Here we compare 6 crystals of space group P2_12_12. For each one the table gives the lattice parameter b and lattice parameter c. The values come from PBEsol calculations in Quantum ESPRESSO.

| crystal | b (Å) | c (Å) |
|---|---|---|
| SiGeO4 | 4.6446 | 5.207 |
| NbAlO4 | 4.9398 | 5.493 |
| HfTiO4 | 5.0714 | 5.616 |
| HfO2 | 5.1417 | 4.895 |
| ZrHfO4 | 5.1866 | 5.682 |
| FeSeS | 5.5245 | 6.890 |

Crystals with a larger lattice parameter b mostly have a larger lattice parameter c as well. An exception is HfO2 against NbAlO4. Its lattice parameter b is larger (5.1417 Å against 4.9398 Å), yet its lattice parameter c is smaller (4.895 Å against 5.493 Å).